Calculated mean nearest-neighbour distance and density of crystals of space group R-3m that contain molybdenum

Calculated values of mean nearest-neighbour distance and density are reported here for 6 crystals of space group R-3m that contain molybdenum. They were obtained with UPET at the PET-OMat-S level.

| crystal | mean nearest-neighbour distance (Å) | density (g/cm³) |
|---|---|---|
| TaW6Mo | 2.7448 | 17.540 |
| IrMo | 2.7635 | 15.913 |
| RhMo | 2.7542 | 11.130 |
| CoMo | 2.6479 | 9.685 |
| ZrMoC2 | 2.2373 | 7.608 |
| LiMoC2 | 2.1536 | 4.953 |

The values of density span the interval between 4.953 g/cm³, for LiMoC2, and 17.540 g/cm³, for TaW6Mo. As a rule, though not in every case, the mean nearest-neighbour distance is larger for crystals whose density is higher. TaW6Mo and IrMo provide a counterexample. The density of TaW6Mo is higher (17.540 g/cm³ against 15.913 g/cm³), but the mean nearest-neighbour distance of TaW6Mo is smaller (2.7448 Å against 2.7635 Å). The density rises steadily on going down the group in the series CoMo 9.685 g/cm³, RhMo 11.130 g/cm³, IrMo 15.913 g/cm³.